This table lists band gap, formation energy and minimum optical phonon frequency for 16 crystals that contain chlorine. All values were calculated with PBE in GPAW.

| crystal | structure | band gap (eV) | formation energy (eV/atom) | min. optical phonon at Γ (cm⁻¹) |
|---|---|---|---|---|
| K6BrCl5 | P2/m | 4.7 | -1.97 | 53.1 |
| CsRb3Br2Cl2 | I4/mmm | 4.5 | -1.92 | 32.2 |
| Cs3Br2Cl | P-6m2 | 4.3 | -1.90 | 26.7 |
| Na4Br3Cl | Pm-3m | 4.3 | -1.70 | 56.5 |
| CsTlBrCl | P4mm | 2.9 | -1.47 | 22.1 |
| Na2HCl | P4/mbm | 2.8 | -0.87 | -88.0 |
| Cs2SnCl6 | Fm-3m | 2.7 | -1.58 | 40.4 |
| NaAgBrCl | R3m | 2.2 | -1.08 | 56.0 |
| Tl3ICl2 | P-6m2 | 2.0 | -0.92 | 19.2 |
| Ca6BiPCl6 | P4/mmm | 1.7 | -1.93 | 46.4 |
| NaAgCl2 | P4/mmm | 1.3 | -1.16 | 49.5 |
| Na4MgTe2Cl2 | I4/mmm | 0.7 | -1.19 | 13.0 |
| GaCuAsCl | Cc | 0.3 | -0.31 | 54.1 |
| La2BiClF2 | P4mm | 0.2 | -2.59 | 42.8 |
| Mg2BiCl | R3m | 0.0 | -0.57 | -44.1 |
| Cr2PCl | P-4m2 | 0.0 | -0.03 | 59.8 |

The minimum optical phonon frequency ranges from -88.0 cm⁻¹ for Na2HCl to 59.8 cm⁻¹ for Cr2PCl. No clear trend links formation energy and minimum optical phonon frequency in these data. Measured band gaps are usually larger than those from PBE. Phonon frequencies below zero in this table are imaginary frequencies written as negative numbers. Such a frequency shows that the structure is not stable as given.